Calculated volume per atom and density of crystals that contain tungsten

This table contains volume per atom and density of 9 crystals that contain tungsten. The values come from PBE calculations run in the unnamed plane-wave code. Unlike the other columns, the mean atomic mass does not come from the calculations but from the formula.

```
crystal,volume per atom (Å³),mean atomic mass (u),density (g/cm³)
CdW2 (I4/mmm),17.76,160,15.0
WMo3 (Fm-3m),15.87,118,12.3
WF (R3m),16.24,101,10.4
WSi2 (Fddd),13.64,80,9.7
WC3 (Pmm2),10.07,55,9.1
RuWO4 (C2/m),11.10,58,8.7
BeWN4 (I4_1/a),8.71,41,7.9
WSi4 (Ccce),14.88,59,6.6
K3W2 (P-3m1),42.40,97,3.8
```

Mean atomic mass and volume per atom tend to move together here. Crystals with a higher mean atomic mass mostly show a larger volume per atom. The tendency does not hold for WMo3 compared with K3W2. With mean atomic mass values of 118 u and 97 u, their volumes per atom are 15.87 Å³ and 42.40 Å³, so the volume per atom of WMo3 is smaller.

With PBE, volumes are usually slightly overestimated and densities correspondingly slightly underestimated.